The table below lists the mean nearest-neighbour distance, density and lattice parameter b of 11 crystals of space group Fmmm that contain niobium, calculated with PET-MAD-S 1.6 in UPET. The mean atomic mass is not a product of the calculations. It is fixed by the chemical formula.

```
crystal	mean nearest-neighbour distance (Å)	density (g/cm³)	b (Å)	mean atomic mass (u)
Hf2Nb3	2.847	10.8	4.942	127.14
TaNb2	2.855	11.1	4.684	122.25
Nb2W	2.783	11.8	4.576	123.22
Nb3W2	2.758	12.4	4.539	129.28
Nb2W3	2.755	14.6	4.532	147.47
NbMo2	2.712	9.6	4.524	94.94
NbW2	2.738	15.3	4.523	153.53
NbW2Mo2	2.732	13.3	4.514	130.50
NbMo4	2.719	9.8	4.499	95.34
NbW6	2.742	17.5	4.498	170.85
Nb2F	2.074	7.1	4.448	68.27
```

The largest mean nearest-neighbour distance in the table belongs to TaNb2, at 2.855 Å. The smallest belongs to Nb2F, at 2.074 Å. Crystals with a larger mean nearest-neighbour distance tend to have a larger lattice parameter b as well. The tendency does not hold for NbW6 and NbMo2. Although the mean nearest-neighbour distance of NbW6 is larger (2.742 Å, compared with 2.712 Å), its lattice parameter b of 4.498 Å is smaller than the 4.524 Å of NbMo2.